Below are 11 single layers with their work function and density of states near the Fermi level. All values were calculated with rVV10 in VASP. I should mention that the crystal structures were relaxed beforehand with PBE+D3(BJ), not with the method used here.

```
crystal      work function (eV)  DOS within 0.2 eV of the Fermi level (states/eV per atom)
WMoTe4                     4.55                                                        0.2
In2BiSb                    4.81                                                        0.2
NbSbSe4                    5.36                                                        0.2
Sn2Pb2Se3S3                5.66                                                        0.6
ScNbSe4                    5.68                                                        0.2
WTe2                       4.49                                                        0.2
HfTaTe2S2                  4.72                                                        0.5
ZrSnSe4                    5.89                                                        0.2
TaWS4                      5.89                                                        0.4
TaNbPdSe6                  5.27                                                        0.2
ZrSnSe2S2                  6.00                                                        0.2
```

The density of states near the Fermi level and the work function seem to vary quite independently of each other in these crystals. The work function is largest for ZrSnSe2S2, at 6.00 eV, and smallest for WTe2, at 4.49 eV.